The following table reports the effective electron mass, mean nearest-neighbour distance and minimum direct gap of 13 sheets that contain indium. All values were computed at the PBE level with VASP 6.6.1.

```json
[
  {"crystal": "In2NCl", "electron mass (mₑ)": 0.14, "mean nearest-neighbour distance (Å)": 2.209, "minimum direct gap (eV)": 0.906},
  {"crystal": "AlInCdSe4", "electron mass (mₑ)": 0.15, "mean nearest-neighbour distance (Å)": 2.532, "minimum direct gap (eV)": 0.439},
  {"crystal": "InGeBiS4", "electron mass (mₑ)": 0.19, "mean nearest-neighbour distance (Å)": 2.636, "minimum direct gap (eV)": 0.674},
  {"crystal": "In3Se2S", "electron mass (mₑ)": 0.20, "mean nearest-neighbour distance (Å)": 2.627, "minimum direct gap (eV)": 1.559},
  {"crystal": "AlInCdS4", "electron mass (mₑ)": 0.21, "mean nearest-neighbour distance (Å)": 2.395, "minimum direct gap (eV)": 0.973},
  {"crystal": "InGeSbTe4", "electron mass (mₑ)": 0.24, "mean nearest-neighbour distance (Å)": 2.955, "minimum direct gap (eV)": 0.744},
  {"crystal": "InI", "electron mass (mₑ)": 0.24, "mean nearest-neighbour distance (Å)": 3.243, "minimum direct gap (eV)": 2.160},
  {"crystal": "InSnBiTe4", "electron mass (mₑ)": 0.27, "mean nearest-neighbour distance (Å)": 3.069, "minimum direct gap (eV)": 0.669},
  {"crystal": "InBr", "electron mass (mₑ)": 0.29, "mean nearest-neighbour distance (Å)": 3.026, "minimum direct gap (eV)": 2.436},
  {"crystal": "InBi2SbTe6", "electron mass (mₑ)": 0.34, "mean nearest-neighbour distance (Å)": 3.030, "minimum direct gap (eV)": 0.877},
  {"crystal": "InCl", "electron mass (mₑ)": 0.35, "mean nearest-neighbour distance (Å)": 2.852, "minimum direct gap (eV)": 2.808},
  {"crystal": "YInSe2Cl2", "electron mass (mₑ)": 0.51, "mean nearest-neighbour distance (Å)": 2.595, "minimum direct gap (eV)": 2.436},
  {"crystal": "YInS2Cl2", "electron mass (mₑ)": 0.58, "mean nearest-neighbour distance (Å)": 2.526, "minimum direct gap (eV)": 2.926}
]
```

The data suggest that the minimum direct gap is generally larger in crystals whose effective electron mass is larger. One departure from the trend involves InSnBiTe4 and In2NCl: InSnBiTe4 has the larger effective electron mass of the two (0.27 mₑ versus 0.14 mₑ) but the smaller minimum direct gap (0.669 eV versus 0.906 eV). Separating the 4 crystals that contain chlorine from the others gives mean values of the effective electron mass of 0.40 mₑ and 0.24 mₑ, respectively.